### Calculated c-axis phonon-limited resistivity at 300 K and volume per atom of crystals of space group P4/mmm

The table holds calculated c-axis phonon-limited resistivity at 300 K and volume per atom of 16 crystals of space group P4/mmm. Method: r2SCAN. Program: the unnamed code. The mean atomic mass comes from the formula, not from the calculations.

| crystal | c-axis phonon-limited resistivity at 300 K (μΩ cm) | mean atomic mass (u) | volume per atom (Å³) |
|---|---|---|---|
| LiMg | 6.22 | 16 | 20.18 |
| HfNbGe2 | 45.70 | 104 | 18.89 |
| Ta5Mo3 | 17.55 | 149 | 16.96 |
| Ta2NbMo3 | 5.80 | 124 | 16.63 |
| TaMo7 | 7.13 | 107 | 15.89 |
| TiGa | 26.99 | 59 | 15.44 |
| Nb3AlCu2 | 77.07 | 72 | 15.41 |
| TiAl2Pt | 18.72 | 74 | 15.22 |
| PdPt | 9.88 | 151 | 15.05 |
| Ti5Ru3 | 74.25 | 68 | 14.94 |
| TiAl2Cu | 24.09 | 41 | 14.45 |
| CuRu3 | 35.33 | 92 | 13.14 |
| NbAl5Co4 | 11.14 | 46 | 12.31 |
| NiRu | 11.19 | 80 | 12.05 |
| GaNi5As | 10.78 | 63 | 11.90 |
| ZrHf3N4 | 18.71 | 85 | 11.70 |

The c-axis phonon-limited resistivity at 300 K and the mean atomic mass show no clear relation in this table.